### Calculated volume per atom and c-axis lattice thermal conductivity at 300 K for a set of crystals that contain nitrogen

We report the volume per atom and c-axis lattice thermal conductivity at 300 K of 10 crystals that contain nitrogen. All values were obtained from PBEsol calculations performed with VASP.

| crystal | volume per atom (Å³) | c-axis lattice thermal conductivity at 300 K (W/(m K)) |
|---|---|---|
| Al4As3N (I-42m) | 18.9 | 24 |
| ScIn3N4 (P3m1) | 15.1 | 33 |
| BaBe2N2 (I4/mcm) | 13.2 | 5 |
| Sc3AlN4 (P-6m2) | 12.4 | 39 |
| ScInN2 (P4/nmm) | 11.9 | 9 |
| SrBe2N2 (I4/mcm) | 11.7 | 7 |
| GaAl3N4 (P3m1) | 10.7 | 79 |
| Sc3AlN4 (R-3m) | 10.5 | 19 |
| Al2GaN3 (P4/nmm) | 8.7 | 15 |
| AlBN2 (P3m1) | 8.2 | 41 |

Of all entries, GaAl3N4 shows the highest c-axis lattice thermal conductivity at 300 K, 79 W/(m K), whereas the c-axis lattice thermal conductivity at 300 K of BaBe2N2, 5 W/(m K), is the lowest. No consistent trend connects the c-axis lattice thermal conductivity at 300 K with the volume per atom in the present data.